The table below lists the band gap, volume per atom and density of states near the Fermi level of 9 crystals that contain magnesium. All values were calculated with vdW-DF in SIESTA 5.4.2.

```
crystal,structure,band gap (eV),volume per atom (Å³),DOS within 0.2 eV of the Fermi level (states/eV per atom)
SrMg3,Fm-3m,0.0,29.00,0.7
CaMg3,Fm-3m,0.0,26.43,0.6
Li2Mg,cubic Laves,0.0,20.10,0.5
LaMg3,Fm-3m,0.0,27.08,0.5
YMg3,Fm-3m,0.0,24.92,0.5
LiMg,P4/mmm,0.0,20.72,0.4
MgZn2,cubic Laves,0.0,16.92,0.2
LiMgH2,P4/mmm,0.0,12.41,0.2
MgH2,fluorite,0.0,9.15,0.0
```

On the whole, the crystals with the larger volume per atom are also those with the higher density of states near the Fermi level. The tendency does not hold for LaMg3 and CaMg3. Although the volume per atom is larger for LaMg3, at 27.08 Å³ compared with 26.43 Å³, its density of states near the Fermi level of 0.5 states/eV per atom is lower than the 0.6 states/eV per atom of CaMg3. The volume per atom ranges from 9.15 Å³ for MgH2 to 29.00 Å³ for SrMg3.